The table lists the minimum direct gap and mean nearest-neighbour distance of 12 crystals that contain zinc, calculated with BEEF-vdW in VASP 6.6.1.

```
crystal,structure,minimum direct gap (eV),mean nearest-neighbour distance (Å)
MgZn3C4N8,R-3m,2.5,1.4783
Mg2ZnC3N6,C2/m,3.2,1.4786
ZnBeGe2N4,I-4,2.3,1.8613
ZnGa2O4,spinel,2.5,2.0144
ZnSnO3,R3c,1.1,2.0309
ZnS,P4_2/mnm,2.2,2.3396
TiZnCu2Se2S2,Fmm2,0.6,2.3545
ZnCd5S6,P3m1,1.1,2.5286
ZnCd5Se6,P3m1,0.5,2.6534
ZnTe,wurtzite,1.0,2.6963
ZnTe,P6_422,0.2,2.7412
ZnCd5Te6,P3m1,0.5,2.8423
```

Where the minimum direct gap is larger, the mean nearest-neighbour distance is mostly smaller. Mg2ZnC3N6 and MgZn3C4N8 run against this: Mg2ZnC3N6 has the larger minimum direct gap (3.2 eV against 2.5 eV), yet its mean nearest-neighbour distance is larger, 1.4786 Å against 1.4783 Å. Of all the entries, ZnCd5Te6 has the largest mean nearest-neighbour distance, at 2.8423 Å. The smallest mean nearest-neighbour distance, 1.4783 Å, is found for MgZn3C4N8. Not all of these crystals need be makeable, as calculations of this kind do not show that, and some exist only on paper.